Computed change in volume per atom, density of states near the Fermi level and distance to the site's neighbours of point defects in crystals that contain sulfur

Here are 9 point defects in crystals that contain sulfur. For each one we give the change in volume per atom, density of states near the Fermi level and distance to the site's neighbours, calculated with rev-vdW-DF2 in Quantum ESPRESSO.

\begin{tabular}{lrrrrr}
\hline
crystal & crystal structure & defect & change in volume (\%) & DOS within 0.4 eV of the Fermi level (states/eV per atom) & mean distance to neighbours (Å) \\
\hline
NbMoSe2S2 & P3m1 & I-doped, cell of 24 atoms & 2.24 & 0.3 & 2.83 \\
TaMoS4 & P-6m2 & Te-doped, cell of 24 atoms & 3.48 & 0.3 & 2.79 \\
Nb2WMoS8 & Pmm2 & 25\% Bi & 4.02 & 0.4 & 2.67 \\
TaWS4 & P-6m2 & As-doped, cell of 24 atoms & 0.67 & 0.4 & 2.63 \\
ZrTi2Se3S3 & P3m1 & 8.33\% As & -1.01 & 0.3 & 2.62 \\
TiSn2S6 & P-31m & 25\% Sb & 0.52 & 0.3 & 2.60 \\
NbWSe3S & P3m1 & 16.7\% As & -0.74 & 0.6 & 2.57 \\
TaW3S8 & Pmm2 & Nb-doped, cell of 24 atoms & 1.00 & 0.4 & 2.46 \\
PtSeS & P3m1 & 25\% N & -6.14 & 0.3 & 2.25 \\
\hline
\end{tabular}

Nb2WMoS8 with 25% Bi has the largest change in volume per atom in the table, at 4.02 %. PtSeS with 25% N has the smallest change in volume per atom, at −6.14 %. Compare the change in volume per atom with the distance to the site's neighbours. On the whole, a larger change in volume per atom comes with a larger distance to the site's neighbours. Take Nb-doped TaW3S8 and ZrTi2Se3S3 with 8.33% As. The change in volume per atom of Nb-doped TaW3S8 is larger, 1.00 % against −1.01 %. But its distance to the site's neighbours is smaller, 2.46 Å against 2.62 Å. Among the crystals that contain molybdenum, 3 in all, the mean change in volume per atom is 3.25 %. Among the others it is −0.95 %.